## Sheets that contain oxygen: effective hole mass, energy above the bulk and ionisation energy

Here 6 sheets that contain oxygen appear with their effective hole mass, energy above the bulk and ionisation energy, each computed with PBE+D3(BJ) using GPAW.

```
crystal,form,hole mass (mₑ),energy above the bulk (J/m²),ionisation energy (eV)
Ti2CO2,single layer,4.95,0.6,6.80
PbO,2 layers,1.81,0.4,4.74
PtO2,4 layers,1.75,0.5,6.90
SI2O6,single layer,0.81,0.2,7.38
WMoO4,single layer,0.76,0.5,6.56
TeO2,single layer,0.68,0.5,5.97
```

The energy above the bulk and the ionisation energy show no clear relation in this table. SI2O6 has the highest ionisation energy in the table, 7.38 eV, and PbO the lowest, 4.74 eV.